The table lists distance to the site's neighbours and density of states near the Fermi level for 12 point defects in crystals that contain tin. All values were calculated at the r2SCAN+D3(BJ) level with VASP.

<table>
<tr><th>crystal</th><th>crystal structure</th><th>defect</th><th>mean distance to neighbours (Å)</th><th>DOS within 0.4 eV of the Fermi level (states/eV per atom)</th></tr>
<tr><td>NbSnS4</td><td>P-3m1</td><td>Al-doped, cell of 24 atoms</td><td>2.42</td><td>0.433</td></tr>
<tr><td>VSnSe2S2</td><td>P-3m1</td><td>Sb-doped, cell of 24 atoms</td><td>2.58</td><td>0.399</td></tr>
<tr><td>Sn2Te2SeS</td><td>P3m1</td><td>12.5% Bi</td><td>2.78</td><td>0.377</td></tr>
<tr><td>Sn4TeS7</td><td>P3m1</td><td>25% Al</td><td>2.43</td><td>0.282</td></tr>
<tr><td>SnTeS</td><td>P3m1</td><td>8.33% Ga</td><td>2.85</td><td>0.258</td></tr>
<tr><td>PtSnSe4</td><td>P2/m</td><td>In-doped, cell of 24 atoms</td><td>2.73</td><td>0.249</td></tr>
<tr><td>Sn4TeSe4S3</td><td>P3m1</td><td>16.7% As</td><td>2.78</td><td>0.213</td></tr>
<tr><td>SnO</td><td>P4/nmm</td><td>25% Sb</td><td>2.17</td><td>0.187</td></tr>
<tr><td>TiSn2Se3S3</td><td>P3m1</td><td>25% Bi</td><td>2.76</td><td>0.185</td></tr>
<tr><td>Ge3Sn2</td><td>Cm</td><td>25% In</td><td>2.78</td><td>0.159</td></tr>
<tr><td>Pt2SnSe6</td><td>P-3m1</td><td>Sb-doped, cell of 36 atoms</td><td>2.63</td><td>0.157</td></tr>
<tr><td>Si3GeSnC3</td><td>P3m1</td><td>8.33% N</td><td>2.10</td><td>0.142</td></tr>
</table>

Across the listed crystals, density of states near the Fermi level and distance to the site's neighbours vary without a clear connection.